Calculated with LDA in CP2K 2026.2, the volume per atom and formation energy of 18 crystals that contain carbon are set out below. Mean atomic masses are taken from the formulae and do not come from the calculations.

| crystal | volume per atom (Å³) | formation energy (eV/atom) | mean atomic mass (u) |
|---|---|---|---|
| Zr6CN3 (R3) | 14.03 | −1.561 | 60 |
| Si6GeSn2PbC6 (Pm) | 14.27 | 0.419 | 47 |
| TiSiC2 (P-4m2) | 11.32 | −0.014 | 25 |
| Si4Ge2PbC3 (P3m1) | 14.40 | 0.092 | 50 |
| Pb2C (Imma) | 22.68 | 0.773 | 142 |
| Si3Sn4C9 (P3m1) | 12.48 | 0.988 | 42 |
| GeSn5C6 (P31m) | 14.53 | 0.770 | 62 |
| Si2Ge2PbC (Imm2) | 18.90 | 0.296 | 70 |
| Ge12SnC3 (Pm) | 18.07 | 0.468 | 64 |
| Si2GeC (P3m1) | 14.48 | 0.366 | 35 |
| GeSn3C4 (Pmm2) | 14.87 | 0.777 | 60 |
| Si3PbC4 (P3m1) | 11.66 | 0.339 | 42 |
| Si4Sn5C7 (P3m1) | 14.24 | 0.931 | 49 |
| Si11C (P3m1) | 17.95 | 0.174 | 27 |
| SiCO4 (F-43m) | 13.13 | −1.868 | 17 |
| SiGe2C3 (P3m1) | 10.98 | 0.177 | 35 |
| Ti5GeSnC5 (Cm) | 11.30 | −0.202 | 41 |
| SiC (Iba2) | 9.71 | 0.426 | 20 |

Of the crystals listed, Pb2C has the largest volume per atom (22.68 Å³) and SiC the smallest volume per atom (9.71 Å³). There is a general tendency for a higher mean atomic mass to be accompanied by a larger volume per atom. The tendency does not hold for Zr6CN3 and Si11C. Here the crystal with the higher mean atomic mass, Zr6CN3 (60 u against 27 u), has the smaller volume per atom (14.03 Å³ against 17.95 Å³).